Computed substitution energy, density of states near the Fermi level and distance to the site's neighbours of point defects in crystals that contain iodine

The substitution energy, density of states near the Fermi level and distance to the site's neighbours in the following table are calculated values. They were obtained with PBE+D3(BJ) in VASP 6.6.1 for 6 point defects in crystals that contain iodine.

```
crystal   crystal structure                      defect  substitution energy (eV)  DOS within 0.4 eV of the Fermi level (states/eV per atom)  mean distance to neighbours (Å)
VInP2I2               P-6m2  Cl-doped, cell of 24 atoms                      −0.5                                                       0.51                            2.806
SbI4                   Imma  Pb-doped, cell of 30 atoms                      −0.5                                                       0.63                            3.217
RhAsI                  P3m1  Sn-doped, cell of 27 atoms                       0.1                                                       0.46                            2.612
InAgI4                P-3m1  Te-doped, cell of 36 atoms                       0.4                                                       0.70                            2.930
Ru2I3Br3               Amm2  Se-doped, cell of 32 atoms                       0.5                                                       0.68                            2.346
CuIBr                 P-4m2   S-doped, cell of 24 atoms                       1.3                                                       0.95                            2.151
```

The substitution energy and the distance to the site's neighbours tend to move in opposite directions in this table, although not every pair of crystals follows the pattern. Not every pair fits. Take Te-doped InAgI4 (substitution energy 0.4 eV, distance to the site's neighbours 2.930 Å) and Cl-doped VInP2I2 (substitution energy −0.5 eV, distance to the site's neighbours 2.806 Å): Te-doped InAgI4 has the higher substitution energy, yet its distance to the site's neighbours is larger. In these calculations the defects are neutral, and the energies assume that atoms are exchanged with the pure elements.